### Maximum gap near the Fermi level and maximum atomic spin moment of point defects in crystals that contain sodium

The table lists the maximum gap near the Fermi level and maximum atomic spin moment of 10 point defects in crystals that contain sodium, calculated with HSE06 in VASP 6.6.1. All values refer to crystal structures that had been relaxed with PBE in an earlier step.

| crystal | crystal structure | defect | max. gap near the Fermi level (eV) | max. spin moment of an atom (μB) |
|---|---|---|---|---|
| NaBiTe2 | R-3m | Sn-doped, cell of 28 atoms | 0.73 | 0.2 |
| NaLiS2 | P3m1 | S-on-Li antisite (site 2 of 4), cell of 48 atoms | 0.88 | 0.4 |
| NaCuO2 | C2/m | 16.7% F | 1.07 | 0.5 |
| NaBiTeSe | P3m1 | Pb-doped, cell of 32 atoms | 1.12 | 0.1 |
| NaS | P6_3/mmc | P-doped, cell of 32 atoms | 1.15 | 0.3 |
| KNaLi2Se2 | P4mm | 6.25% P, +1% biaxial strain in the (001) plane | 1.43 | 0.3 |
| Na3ICl2 | P-3m1 | Cl vacancy, cell of 23 atoms | 2.24 | 0.0 |
| Na3LiI4 | P-43m | Cu interstitial, cell of 33 atoms | 3.07 | 0.2 |
| Na6CdCl8 | Fm-3m | Na interstitial, cell of 31 atoms | 3.64 | 0.4 |
| NaLiCl2O8 | Amm2 | S-doped, cell of 24 atoms | 6.36 | 0.2 |

A comparison of the maximum gap near the Fermi level and maximum atomic spin moment columns reveals no consistent trend.